# A table of Young's modulus, density and Debye temperature for crystals that contain germanium

For this part of the report we calculated the Young's modulus, density and Debye temperature of 10 crystals that contain germanium using PBEsol in the unnamed plane-wave code, and the results are collected in the table.

```
crystal,Young's modulus (GPa),density (g/cm³),elastic Debye temperature (K)
Si7Ge (Pmm2),148,2.747,566.2
Si9Ge2Sn (Cm),135,3.329,482.1
Si3Ge5 (P-43m),134,4.294,423.0
Si2GeSn (P31m),112,4.301,371.2
Ge3Se4O2 (P1),45,4.638,230.6
LiLaGe (P6_3mc),94,5.331,312.6
CdAg2GeTe4 (I-42m),38,6.058,162.5
GeSn3O8 (C2/m),248,6.729,557.0
BaSrGe2O6 (Fm-3m),296,6.735,621.3
Mn3Fe6Si2Ge (Immm),209,8.137,466.6
```

In general, the Young's modulus and the Debye temperature go up together, although not in every case. This does not hold for GeSn3O8 and Si7Ge, though: the Young's modulus of GeSn3O8 is higher (248 GPa compared with 148 GPa), yet its Debye temperature is lower than that of Si7Ge (557.0 K compared with 566.2 K). For the 3 crystals in the table that contain oxygen, the mean Young's modulus comes to 196 GPa. For all the others it is 124 GPa.